Listed are 10 crystals that contain sulfur together with their density, effective electron mass and band gap. The values were calculated in VASP 6.6.1 with r2SCAN. No calculation enters the mean atomic mass, which is determined by the formula of each crystal.

```
crystal           structure  density (g/cm³)  mean atomic mass (u)  electron mass (mₑ)  band gap (eV)
Mg5SeS4                Imm2             2.35                    33                 0.3          3.617
Rb2S           antifluorite             2.87                    68                 0.4          2.362
LiSbS2                 P3m1             3.13                    48                 0.9          0.724
SrAs2S6               P-31m             3.36                    48                 0.5          0.460
NaAuH2S2                 Pm             4.54                    48                 0.3          1.446
La6Ag2SiGeS14            P3             4.77                    67                 1.0          2.275
Na2HgSnSe3S              Cm             4.82                    79                 0.2          0.789
HfTiS4               P2_1/m             5.20                    59                 0.5          0.883
Zn3CdTeSe2S            Pmm2             5.25                    78                 0.1          1.360
Zn4Te2SeS             P-42m             5.28                    78                 0.1          1.448
```

Of all entries, the density is highest for Zn4Te2SeS and lowest for Mg5SeS4, the values being 5.28 g/cm³ and 2.35 g/cm³ respectively. Taken as a whole, the data suggest that a higher density is usually accompanied by a higher mean atomic mass. One departure from this pattern concerns NaAuH2S2 and Rb2S. The density of NaAuH2S2 is higher (4.54 g/cm³ against 2.87 g/cm³), while its mean atomic mass is lower (48 u against 68 u). For Rb2S, the volume per atom is 39.15 Å³, while for NaAuH2S2 it is 17.44 Å³. This difference accounts for the lower density of Rb2S, despite its heavier atoms.